I computed the volume per atom, density and formation energy of 11 crystals that contain iodine at the MACE-MPA-0 level with MACE, and the table below summarizes the values. The column with the mean atomic mass is determined by the formula of each crystal rather than by the calculations.

| crystal | structure | mean atomic mass (u) | volume per atom (Å³) | density (g/cm³) | formation energy (eV/atom) |
|---|---|---|---|---|---|
| Li3ICl2 | I4/mmm | 36.44 | 21.2 | 2.854 | -1.659 |
| CsSnI2Br | Pmmm | 117.06 | 45.6 | 4.267 | -1.157 |
| Ba2MgI2Cl4 | I4/mmm | 77.17 | 38.0 | 3.374 | -2.127 |
| Li6Se2ICl | P4/mmm | 36.19 | 23.0 | 2.614 | -1.227 |
| PbICl | half-Heusler | 123.18 | 35.7 | 5.732 | -0.953 |
| Na2ICl | R-3m | 52.08 | 29.0 | 2.981 | -1.626 |
| K4Na4ICl3O2 | Amm2 | 36.69 | 28.3 | 2.156 | -1.514 |
| Li12I2BrCl9 | C2/m | 30.67 | 19.3 | 2.643 | -1.763 |
| NaPb2IO6 | Fm-3m | 66.03 | 14.2 | 7.726 | -1.082 |
| Na3I2Br | P-3m1 | 67.11 | 32.4 | 3.436 | -1.494 |
| In4Tl4I3Br4Cl | I4mm | 125.79 | 36.6 | 5.699 | -0.800 |

In general, the volume per atom is larger where the mean atomic mass is higher, though not in every case. This does not hold for NaPb2IO6 and Li6Se2ICl. Although the mean atomic mass of NaPb2IO6 is higher (66.03 u compared with 36.19 u), its volume per atom of 14.2 Å³ is smaller than the 23.0 Å³ of Li6Se2ICl. The mean atomic mass of NaPb2IO6 (66.03 u) is close to that of Na3I2Br (67.11 u), whereas the volume per atom is 14.2 Å³ for NaPb2IO6 and 32.4 Å³ for Na3I2Br. I obtain the largest volume per atom for CsSnI2Br, with 45.6 Å³, and the smallest for NaPb2IO6, with 14.2 Å³.